# Films that contain tantalum and their surface energy and mean nearest-neighbour distance

The table lists the surface energy and mean nearest-neighbour distance of 14 films that contain tantalum, calculated with PET-OMat-S in UPET 0.3.1.

```
crystal          crystal structure    film  surface energy (J/m²)  mean nearest-neighbour distance (Å)
TaWN2(010)                      Cm   7.6 Å                   1.25                                 2.00
Ta2AsP(11-20)                P-6m2   5.0 Å                   1.84                                 2.53
TiTaSiGe(100)               Pmn2_1   7.0 Å                   1.60                                 2.53
Ta8Pt(100)                  I4/mmm   9.6 Å                   2.99                                 2.78
TaNbW2Si8(010)                Cmm2   8.0 Å                   2.05                                 2.55
TaAl12(001)                   Im-3  11.5 Å                   1.11                                 2.74
Ta2NbN3(10-10)               P-62m   4.5 Å                   2.78                                 2.00
TaMnSi4(100)                  C2/m   3.9 Å                   1.72                                 2.48
ScTaGa2As2(110)               F222   8.8 Å                   0.51                                 2.61
Ta2O5(010)                    Cmmm   6.5 Å                   0.65                                 1.94
TaSiAs(100)                 P4/nmm  10.4 Å                   1.93                                 2.60
Ta2ZnO6(001)              P4_2/mnm   9.2 Å                   1.51                                 1.88
ZrTaC2(11-20)                 R-3m   8.0 Å                   3.03                                 2.18
TaAlGa2(100)                 I-4m2   7.6 Å                   1.64                                 2.70
```

Neither a rising nor a falling trend of the surface energy with the mean nearest-neighbour distance can be identified in these data.